# Mean nearest-neighbour distance and density of states near the Fermi level of films with (10-10) faces that contain nickel

For 9 films with (10-10) faces that contain nickel, the mean nearest-neighbour distance and density of states near the Fermi level were obtained from r2SCAN calculations in the unnamed plane-wave code and are collected in the following table.

| crystal | crystal structure | film | mean nearest-neighbour distance (Å) | DOS within 0.2 eV of the Fermi level (states/eV per atom) |
|---|---|---|---|---|
| ThInNi(10-10) | P-62m | 6.3 Å | 2.7549 | 1.1 |
| Nb2Al3Ni(10-10) | P6_3/mmc | 13.3 Å | 2.5727 | 0.5 |
| NiRu4(10-10) | – | 12 Å, Ni at the surface | 2.5654 | 1.1 |
| HfGaNi(10-10) | P-62m | 17.6 Å | 2.5382 | 0.4 |
| Ni2Cu7(10-10) | P-31m | 15.0 Å | 2.4550 | 0.5 |
| NiCu(10-10) | R-3m | 4.3 Å | 2.3689 | 1.3 |
| MgGa3Ni4(10-10) | R-3m | 3.6 Å | 2.3639 | 0.5 |
| FeCo8Ni3(10-10) | P-31m | 3.7 Å | 2.3242 | 0.8 |
| CoNiSi4(10-10) | R-3m | 6.5 Å | 2.2731 | 0.5 |

No clear relation between the density of states near the Fermi level and the mean nearest-neighbour distance is apparent in this table. The mean nearest-neighbour distance ranges from 2.2731 Å for CoNiSi4(10-10) to 2.7549 Å for ThInNi(10-10).